Survey of work function, density of states near the Fermi level and mean nearest-neighbour distance across films that contain vanadium

For 13 films that contain vanadium, the work function, density of states near the Fermi level and mean nearest-neighbour distance were calculated with PBEsol using the unnamed plane-wave code, and the results are collected in the table below.

```
crystal,crystal structure,film,work function (eV),DOS within 0.2 eV of the Fermi level (states/eV per atom),mean nearest-neighbour distance (Å)
VO2(110),rutile,12.8 Å,5.409,0.371,1.829
VGaC2(11-20),P3m1,6.7 Å,4.172,0.485,1.863
V5S2O8(100),–,"11 Å, S at the surface",5.803,0.486,1.895
VMoN2(10-10),P-3m1,7.2 Å,4.518,0.635,2.013
TaVC2(110),P4/mmm,8.6 Å,3.874,0.544,2.059
Ta2VC3(010),Immm,4.4 Å,3.588,0.421,2.089
V2AlC(10-10),P6_3/mmc,7.5 Å,4.035,0.889,2.141
V2In(110),I4/mmm,4.5 Å,4.577,1.231,2.325
VMn2CrAs4(010),–,"12 Å, V at the surface",3.666,0.879,2.352
VNiPt(110),Pmmm,4.3 Å,4.964,0.787,2.418
V2Ru3Ge2(11-20),R3m,6.2 Å,4.603,0.845,2.458
NbVSi4(0001),–,"9 Å, V at the surface",4.186,0.745,2.478
V4Pd5(001),–,"7 Å, Pd at the surface",4.511,1.103,2.509
```

The density of states near the Fermi level and the mean nearest-neighbour distance broadly rise together: entries whose density of states near the Fermi level is higher mostly have a mean nearest-neighbour distance that is larger too. V2AlC(10-10) and NbVSi4(0001) illustrate an exception: the density of states near the Fermi level of V2AlC(10-10) (0.889 states/eV per atom) is higher than that of NbVSi4(0001) (0.745 states/eV per atom), but the mean nearest-neighbour distance of V2AlC(10-10) (2.141 Å) is smaller than that of NbVSi4(0001) (2.478 Å). V2In(110) and V2Ru3Ge2(11-20) also run against the tendency, in that the higher density of states near the Fermi level belongs to V2In(110) (1.231 states/eV per atom, against 0.845 states/eV per atom for V2Ru3Ge2(11-20)), while the mean nearest-neighbour distance of V2In(110), 2.325 Å, is smaller than the 2.458 Å found for V2Ru3Ge2(11-20). Of the crystals listed, V4Pd5(001) has the largest mean nearest-neighbour distance, at 2.509 Å, and VO2(110) the smallest mean nearest-neighbour distance, at 1.829 Å.